## Computed formation energy, volume per atom and band gap for a set of crystals that contain yttrium

We calculated the formation energy, volume per atom and band gap of 7 crystals that contain yttrium at the r2SCAN+D3(BJ) level with the unnamed plane-wave code. The values are listed in the table below.

| crystal | formation energy (eV/atom) | volume per atom (Å³) | band gap (eV) |
|---|---|---|---|
| Y2O3 (Pbcn) | -3.87 | 14.0 | 4.9 |
| Y2ScAlO6 (P-6m2) | -3.73 | 12.6 | 3.6 |
| Y2ReO5 (P4/n) | -3.13 | 12.5 | 1.2 |
| YIn3O6 (R3) | -2.36 | 13.1 | 2.6 |
| KYS2 (R-3m) | -2.29 | 25.4 | 2.7 |
| YSc2AlN4 (I4/mmm) | -1.84 | 11.5 | 0.7 |
| YSc2InN4 (I-4m2) | -1.59 | 12.4 | 1.2 |

The band gap ranges from 0.7 eV for YSc2AlN4 to 4.9 eV for Y2O3. As a rule, though not in every case, the volume per atom is larger for crystals whose band gap is larger. Y2O3 and KYS2 provide a counterexample. The band gap of Y2O3 is larger (4.9 eV against 2.7 eV), but the volume per atom of Y2O3 is smaller (14.0 Å³ against 25.4 Å³). The 4 crystals that contain oxygen have a mean band gap of 3.1 eV, compared with 1.5 eV for the remainder. It should be borne in mind that these calculations give no indication of whether every crystal listed can be synthesised. Some are known only as hypothetical structures.